For 8 crystals of space group Pm, formation energy, minimum direct gap and density were calculated with VASP at the r2SCAN level, and the results are collected below. Unlike the other columns, the mean atomic mass comes from the formula and not from the calculations.

\begin{tabular}{lrrrr}
\hline
crystal & mean atomic mass (u) & formation energy (eV/atom) & minimum direct gap (eV) & density (g/cm³) \\
\hline
Al2GaInP4 & 45 & -0.58 & 1.84 & 3.482 \\
Mg3Zn2Cd3S8 & 50 & -1.15 & 2.43 & 3.628 \\
Zn7HgTe8 & 105 & -0.51 & 1.27 & 5.934 \\
Zr2BiAs3S12 & 56 & -0.53 & 1.05 & 3.159 \\
Zn5HgTe6 & 108 & -0.49 & 1.19 & 6.039 \\
Mg2BeCd2HgSe6 & 80 & -0.89 & 1.54 & 5.116 \\
LiAuH2S2 & 45 & -0.39 & 1.07 & 4.561 \\
Si3Ge12Sn & 67 & 0.03 & 0.27 & 4.861 \\
\hline
\end{tabular}

Looking across the table, density and mean atomic mass tend to rise together, although the trend is not strict. The trend does not hold for LiAuH2S2 and Zr2BiAs3S12. Although LiAuH2S2 has the higher density (4.561 g/cm³ against 3.159 g/cm³), its mean atomic mass is lower: 45 u against 56 u.

For Zr2BiAs3S12 the atoms are heavier than for LiAuH2S2, yet the density is lower. The reason is the larger volume per atom of Zr2BiAs3S12, 29.2 Å³ against 16.4 Å³, as density equals mean atomic mass over volume per atom. Among these crystals, Zn5HgTe6 has the highest density (6.039 g/cm³) and Zr2BiAs3S12 the lowest (3.159 g/cm³).